**Aluminium vacancies and their maximum shift of a host atom, density of states near the Fermi level and outward shift of the neighbours**

The table lists the maximum shift of a host atom, density of states near the Fermi level and outward shift of the neighbours of 10 aluminium vacancies, calculated with PBEsol in the unnamed plane-wave code.

| crystal | crystal structure | defect | max. shift of a host atom (Å) | DOS within 0.4 eV of the Fermi level (states/eV per atom) | mean outward shift of neighbours (Å) |
|---|---|---|---|---|---|
| Al3CoRhRu | Amm2 | Al vacancy (next to 6 Al, 2 Co, 2 Rh and 4 Ru), cell of 23 atoms | 0.076 | 0.602 | -0.02 |
| AlRu | CsCl type | Al vacancy, cell of 31 atoms | 0.068 | 0.828 | -0.07 |
| Ti6Al5Ga | C2/m | Al vacancy (site 1 of 3), cell of 35 atoms | 0.025 | 0.894 | 0.00 |
| Ti5AlSb2 | I4/mcm | Al vacancy, cell of 31 atoms | 0.069 | 1.074 | -0.03 |
| AlCoAg | I4mm | Al vacancy, cell of 26 atoms | 0.372 | 0.705 | -0.35 |
| TiTaAl2 | P4/mmm | Al vacancy, cell of 31 atoms | 0.051 | 0.663 | -0.02 |
| Al5Rh2 | P6_3/mmc | Al vacancy (next to 4 Al and 3 Rh), cell of 27 atoms | 0.107 | 0.320 | -0.03 |
| AlAs | rock salt | Al vacancy, cell of 53 atoms | 0.057 | 0.403 | 0.04 |
| Al7Si | P4/mmm | Al vacancy (site 1 of 3), cell of 31 atoms | 0.080 | 0.398 | -0.05 |
| Al5Ni3 | C2/m | Al vacancy (next to 7 Al and 5 Ni), cell of 31 atoms | 0.850 | 0.425 | -0.04 |

The outward shift of the neighbours mostly decreases as the maximum shift of a host atom increases, so a larger maximum shift of a host atom usually means a smaller outward shift of the neighbours. A departure from this pattern appears for the Al vacancy in Al5Rh2 and the Al vacancy in AlRu. The maximum shift of a host atom is larger for the Al vacancy in Al5Rh2 (0.107 Å) than for the Al vacancy in AlRu (0.068 Å), yet the outward shift of the neighbours is larger for the Al vacancy in Al5Rh2 (-0.03 Å) than for the Al vacancy in AlRu (-0.07 Å).